Computed formation energy, Fermi velocity, density of states near the Fermi level and volume per atom of selected crystals that contain titanium

The following table gives calculated formation energy, Fermi velocity, density of states near the Fermi level and volume per atom for 8 crystals that contain titanium. The calculations used rSCAN and were carried out with VASP.

```
crystal                formation energy (eV/atom)  mean Fermi velocity (×10⁵ m/s)  DOS within 0.2 eV of the Fermi level (states/eV per atom)  volume per atom (Å³)
TiNb (CsCl type)                             0.09                             3.9                                                      1.955                17.346
TiW2 (I4/mmm)                               -0.04                             4.4                                                      0.913                15.772
Ti2SiGe (Cmmm)                              -0.51                             3.6                                                      0.538                15.216
TiRuSb (half-Heusler)                       -0.53                             2.4                                                      1.393                19.112
TiRu (CsCl type)                            -0.83                             7.0                                                      0.238                14.414
Ti2InN (R3m)                                -1.22                             2.8                                                      0.561                14.314
HfTiN2 (P-6m2)                              -1.90                             4.1                                                      0.275                10.517
TiN (rock salt)                             -1.98                             7.3                                                      0.406                 9.467
```

As a tendency, the volume per atom is larger for crystals whose formation energy is higher. The tendency does not hold for TiW2 and TiRuSb. Although the formation energy of TiW2 is higher (-0.04 eV/atom compared with -0.53 eV/atom), its volume per atom, 15.772 Å³, is smaller than that of TiRuSb, 19.112 Å³. For the 3 crystals that contain nitrogen, the volume per atom averages 11.433 Å³. The other crystals average 16.372 Å³.